This table gives the mean nearest-neighbour distance and longitudinal speed of sound of 10 crystals that contain nickel. All values were calculated with PET-OMat-S using UPET.

<table>
<tr><th>crystal</th><th>structure</th><th>mean nearest-neighbour distance (Å)</th><th>longitudinal speed of sound (km/s)</th></tr>
<tr><td>Mn2Al4NiHg</td><td>Pmmm</td><td>2.6188</td><td>5.1</td></tr>
<tr><td>CoNiCu</td><td>P3m1</td><td>2.4646</td><td>5.6</td></tr>
<tr><td>Mg3Ni</td><td>Cu3Au type</td><td>2.9194</td><td>5.6</td></tr>
<tr><td>Al4Co3Ni</td><td>R3</td><td>2.3953</td><td>6.5</td></tr>
<tr><td>In2Ni3Cu3</td><td>Pmm2</td><td>2.5763</td><td>4.6</td></tr>
<tr><td>V2NiRuSi2</td><td>R3m</td><td>2.3989</td><td>6.4</td></tr>
<tr><td>Co3Ni2Cu3</td><td>Pmm2</td><td>2.4792</td><td>5.5</td></tr>
<tr><td>MnFe4Co6Ni5</td><td>Fmmm</td><td>2.4747</td><td>5.4</td></tr>
<tr><td>CoNi2Cu4Ir</td><td>Pm</td><td>2.5197</td><td>4.9</td></tr>
<tr><td>Al2CoNi</td><td>Pmm2</td><td>2.4531</td><td>6.3</td></tr>
</table>

The mean nearest-neighbour distance and the longitudinal speed of sound mostly move in opposite directions in this table: a larger mean nearest-neighbour distance usually goes with a lower longitudinal speed of sound. The tendency does not hold for Mg3Ni and CoNi2Cu4Ir. The mean nearest-neighbour distance of Mg3Ni is larger (2.9194 Å, against 2.5197 Å for CoNi2Cu4Ir). Its longitudinal speed of sound is higher (5.6 km/s, against 4.9 km/s). Mg3Ni has the largest mean nearest-neighbour distance in the table, at 2.9194 Å, while the smallest mean nearest-neighbour distance, 2.3953 Å, belongs to Al4Co3Ni.